The table lists mean nearest-neighbour distance and elastic constant C12 for 11 crystals of four elements. All values were calculated with r2SCAN in GPAW 26.7.0.

```
crystal     structure  mean nearest-neighbour distance (Å)  C12 (GPa)
In2CdSnAs4      I-42m                               2.6292      45.13
In2AgAsSe2      I-4m2                               2.6313      29.86
KNaHI            P4mm                               2.6440       5.96
ZnHgSeS          P3m1                               2.4584      47.37
MgSnPbTe3        P3m1                               3.1018      28.01
CsKMgTe2        P-4m2                               3.2072      14.66
Cd3HgSeS3        P3m1                               2.5656      49.88
SrGaGeH          P3m1                               2.1280      33.48
SrAlGeH          P3m1                               2.1202      36.99
Ga2CdPbAs4      I-42m                               2.5331      46.97
LiGaHg2Te4        I-4                               2.6999      29.22
```

Cd3HgSeS3 has the highest elastic constant C12 in the table, at 49.88 GPa. KNaHI has the lowest elastic constant C12, at 5.96 GPa. Crystals with a larger mean nearest-neighbour distance mostly have a lower elastic constant C12. The trend is not strict. Not every crystal fits. Cd3HgSeS3 has a larger mean nearest-neighbour distance than SrAlGeH (2.5656 Å against 2.1202 Å), but a higher elastic constant C12 (49.88 GPa against 36.99 GPa). The same happens with In2CdSnAs4 and SrGaGeH. Here In2CdSnAs4 has a larger mean nearest-neighbour distance (2.6292 Å, compared with 2.1280 Å for SrGaGeH). Its elastic constant C12, however, is higher. The values are 45.13 GPa for In2CdSnAs4 and 33.48 GPa for SrGaGeH. Of the crystals listed, 3 contain cadmium. On average their elastic constant C12 is 47.33 GPa, against 28.19 GPa for the rest.

Keep in mind one limit. These calculations cannot tell whether every crystal here can be made. Some of them exist only on paper.